**Crystals of space group I4mm: mean nearest-neighbour distance, density of states near the Fermi level and formation energy**

Here we collect the mean nearest-neighbour distance, density of states near the Fermi level and formation energy of 10 crystals of space group I4mm. Every value was calculated with PBEsol, using GPAW.

| crystal | mean nearest-neighbour distance (Å) | DOS within 0.2 eV of the Fermi level (states/eV per atom) | formation energy (eV/atom) |
|---|---|---|---|
| NbWO5 | 1.8663 | 0.27 | −2.26 |
| ZrHfNbN3 | 2.2043 | 0.38 | −1.69 |
| TiTaNbN3 | 2.1245 | 0.44 | −1.40 |
| TaNb2CN2 | 2.1618 | 0.45 | −1.00 |
| BaRh2AsP | 2.5604 | 0.63 | −0.91 |
| BaNi2AsP | 2.4726 | 0.75 | −0.76 |
| CaCO | 1.6480 | 0.46 | −0.73 |
| BaNi2SbAs | 2.5932 | 0.70 | −0.60 |
| ZrHfAl6 | 2.8151 | 0.28 | −0.46 |
| YVAl6 | 2.7545 | 0.43 | −0.28 |

On the whole, crystals with a larger mean nearest-neighbour distance also have a higher formation energy, though not every pair follows this. Not every crystal fits, though. ZrHfNbN3 has a larger mean nearest-neighbour distance than CaCO (2.2043 Å against 1.6480 Å), yet a lower formation energy (−1.69 eV/atom against −0.73 eV/atom). The mean formation energy is −1.59 eV/atom among the 4 crystals that contain niobium, compared with −0.62 eV/atom among the rest.